## Table of formation energy and maximum atomic spin moment for crystals of space group Cmcm that contain carbon

The following table holds calculated formation energy and maximum atomic spin moment for 11 crystals of space group Cmcm that contain carbon. The calculations used PBE and were run in VASP 6.6.1. Only the mean atomic mass comes from the formula. It is not an outcome of the calculations.

\begin{tabular}{lrrr}
\hline
crystal & formation energy (eV/atom) & max. spin moment of an atom (μB) & mean atomic mass (u) \\
\hline
Mn2IrC2 & 0.334 & 2.9 & 65.2 \\
MnCr3Co2C4 & 0.305 & 2.7 & 37.7 \\
Lu3Cr6NiC2 & 0.008 & 2.0 & 76.6 \\
CrCo2GeC & 0.006 & 1.7 & 50.9 \\
MnMo3C3 & 0.135 & 1.6 & 54.1 \\
Zn2Fe2C & 0.070 & 1.2 & 50.9 \\
Cr3AsC & -0.087 & 1.2 & 48.6 \\
Cr2B2C & -0.099 & 1.1 & 27.5 \\
CrFe2GeC & 0.012 & 1.0 & 49.7 \\
LuFe2SiC & -0.550 & 0.0 & 65.4 \\
Nb3Co4B5C2 & -0.318 & 0.0 & 42.3 \\
\hline
\end{tabular}

Crystals with a larger maximum atomic spin moment tend to have a higher formation energy as well, though not without exception. Compare CrCo2GeC and Zn2Fe2C: the first has the larger maximum atomic spin moment, 1.7 μB against 1.2 μB, but its formation energy is lower, 0.006 eV/atom against 0.070 eV/atom. The comparison of Cr3AsC with CrFe2GeC gives one more exception. The maximum atomic spin moment is larger for Cr3AsC (1.2 μB) than for CrFe2GeC (1.0 μB), whereas Cr3AsC's formation energy of -0.087 eV/atom is lower than the 0.012 eV/atom found for CrFe2GeC. The 3 crystals that contain manganese have a mean formation energy of 0.258 eV/atom, the others one of -0.120 eV/atom.